The table collects revPBE results from GPAW for the band gap and ionisation energy of 10 films with (100) faces. We use crystal structures that were previously relaxed with PBE.

| crystal | crystal structure | film | band gap (eV) | ionisation energy (eV) |
|---|---|---|---|---|
| Al2O3(100) | C2/m | 5.8 Å | 4.27 | 6.8 |
| Hg5Te3Se2(100) | C2 | 15.4 Å | 0.50 | 5.2 |
| SnPb4Te4Se(100) | Imm2 | 9.1 Å | 0.78 | 4.3 |
| ZrO2(100) | P4_2/nmc | 5.4 Å | 2.67 | 4.8 |
| Ga3As2P(100) | Imm2 | 8.0 Å | 1.25 | 5.0 |
| HfO2(100) | P4_2/nmc | 3.6 Å | 3.95 | 6.0 |
| Li3AgBrCl3(100) | I4mm | 12.9 Å | 2.69 | 5.7 |
| Pb5Te2Se3(100) | C2/m | 6.5 Å | 0.37 | 4.2 |
| GaPSe4(100) | I-4 | 6.0 Å | 1.59 | 5.4 |
| TiO2(100) | Pbcn | 4.6 Å | 3.12 | 7.8 |

The data show a broad trend in which the ionisation energy is higher where the band gap is larger. The tendency does not hold for ZrO2(100) and Hg5Te3Se2(100). With a band gap of 2.67 eV, ZrO2(100) exceeds Hg5Te3Se2(100) (0.50 eV) in this respect, but its ionisation energy of 4.8 eV is lower than that of Hg5Te3Se2(100), which is 5.2 eV.